Here we compare 10 crystals of space group C2/m that contain oxygen by their effective electron mass, formation energy and volume per atom. All values come from calculations with PBEsol in SIESTA 5.4.2.

```
crystal    electron mass (mₑ)  formation energy (eV/atom)  volume per atom (Å³)
CdSnO3                  0.189                      -1.376                  13.8
LaGaAu2O4               0.311                      -1.624                  15.5
GaInO3                  0.191                      -1.783                  12.6
Ga2O3                   0.219                      -1.941                  10.7
Al3InO6                 0.336                      -2.591                  10.8
ScInO3                  0.419                      -2.635                  12.6
LuGaO3                  0.338                      -2.794                  13.0
Al2O3                   0.376                      -3.053                   9.5
La2Si2O7                0.638                      -3.208                  14.6
ScAlO3                  1.287                      -3.385                  10.4
```

In most cases, a crystal with a higher formation energy shows a smaller effective electron mass. The tendency does not hold for LaGaAu2O4 and GaInO3. Although LaGaAu2O4 has a higher formation energy (-1.624 eV/atom against -1.783 eV/atom), its effective electron mass is larger than that of GaInO3 (0.311 mₑ against 0.191 mₑ). Crystals that contain aluminium, 3 in this table, reach a mean formation energy of -3.010 eV/atom, while the others average -2.194 eV/atom. The formation energy ranges from -3.385 eV/atom for ScAlO3 to -1.376 eV/atom for CdSnO3.